The table lists the density and volume per atom of 10 crystals of space group I4/mmm, as calculated with PBE in ABINIT. Unlike the other columns, the mean atomic mass is derived directly from the formula rather than calculated.

```
crystal	density (g/cm³)	volume per atom (Å³)	mean atomic mass (u)
Al3W2	9.6	15.6	89.73
BSb	7.0	15.8	66.28
SnPb2S3	6.6	26.5	104.88
SrLi2Ta2Se7	5.9	23.8	84.68
Al3Mo2	5.8	15.5	54.57
BaZn2B2	5.6	17.3	57.94
Li2PtH4	5.3	9.6	30.43
Ba2HfS4	5.0	27.8	83.06
Mg3Zn2O5	4.8	9.8	28.37
Li4AgBr5	4.0	22.2	53.52
```

Among the crystals listed, Al3W2 has the highest density, at 9.6 g/cm³, and Li4AgBr5 the lowest, at 4.0 g/cm³. Crystals with a higher density tend to have a higher mean atomic mass as well. An exception is formed by Al3Mo2 and Ba2HfS4: Al3Mo2 has the higher density (5.8 g/cm³ against 5.0 g/cm³), yet its mean atomic mass is lower (54.57 u against 83.06 u). The lower density of Ba2HfS4 compared with Al3Mo2, despite its heavier atoms, is explained by the greater volume per atom, 27.8 Å³ against 15.5 Å³.